Below are 12 crystals that contain arsenic with their minimum direct gaps, as calculated using VASP with G0W0@PBE. Before these calculations, all structures were relaxed using PBE. Mean atomic mass in the table comes from the chemical formula, not from the calculations.

| crystal | structure | mean atomic mass (u) | minimum direct gap (eV) |
|---|---|---|---|
| BAs | zinc blende | 43 | 4.069 |
| Al3AsP2 | I-4m2 | 36 | 2.590 |
| Al4As3P | P3m1 | 45 | 2.483 |
| Al3Ga3AsP5 | P1 | 43 | 2.282 |
| Al2AsP | P-4m2 | 40 | 2.115 |
| Al2InAs2P | Imm2 | 58 | 2.094 |
| KHfAsCl2 | P-6m2 | 73 | 2.004 |
| Ga4AsP3 | Amm2 | 56 | 1.880 |
| Ga2AsP | Cm | 61 | 1.634 |
| AlInAsP | R3m | 62 | 1.300 |
| BaLiAs | P-6m2 | 73 | 1.088 |
| GaIn2AsP2 | P3m1 | 73 | 0.799 |

At the top of the minimum direct gap range sits BAs with 4.069 eV. At the bottom is GaIn2AsP2 with 0.799 eV. Where minimum direct gap is larger, mean atomic mass is usually lower. One exception: Al4As3P has the larger minimum direct gap (2.483 eV against 2.115 eV for Al2AsP), yet its mean atomic mass (45 u) is higher than that of Al2AsP (40 u). Similar minimum direct gap does not guarantee similar mean atomic mass: Al2AsP (2.115 eV, 40 u) and Al2InAs2P (2.094 eV, 58 u) are a case in point. Whether every crystal listed here can actually be made is not something these calculations establish. Some of them exist only on paper.